Results for crystals that contain tungsten: density of states near the Fermi level and formation energy

Scope: 12 crystals that contain tungsten. Quantities: density of states near the Fermi level and formation energy. All were calculated with LDA in GPAW.

| crystal | structure | DOS within 0.2 eV of the Fermi level (states/eV per atom) | formation energy (eV/atom) |
|---|---|---|---|
| TiRuWC | P6_3mc | 0.62 | -0.3688 |
| TaV2W3 | Cmmm | 0.78 | -0.0570 |
| W3Mo2 | C2/m | 0.52 | -0.0055 |
| NiW3 | Cu3Au type | 0.75 | 0.1494 |
| NbW3 | Cu3Au type | 1.39 | 0.5045 |
| TiTaWMo | Cmm2 | 1.03 | -0.0685 |
| W2Mo | Cmme | 0.54 | 0.0003 |
| TiTaW2Si4 | Pmm2 | 0.41 | -0.2860 |
| TaWMoP3 | P3m1 | 0.44 | -0.7711 |
| TiWO5 | Amm2 | 0.09 | -2.7791 |
| WMo7 | P2/m | 0.63 | -0.0001 |
| HfWSi4 | F222 | 0.29 | -0.4475 |

NbW3 has the highest formation energy in the table, at 0.5045 eV/atom. TiWO5 has the lowest, at -2.7791 eV/atom. The trend is positive. Crystals whose density of states near the Fermi level is higher usually show a higher formation energy. An exception: TiTaWMo has a higher density of states near the Fermi level than W2Mo (1.03 states/eV per atom, 0.54 states/eV per atom), but a lower formation energy (-0.0685 eV/atom, 0.0003 eV/atom). Mean formation energy: -0.8756 eV/atom for the 4 crystals that contain titanium, -0.0784 eV/atom for the rest.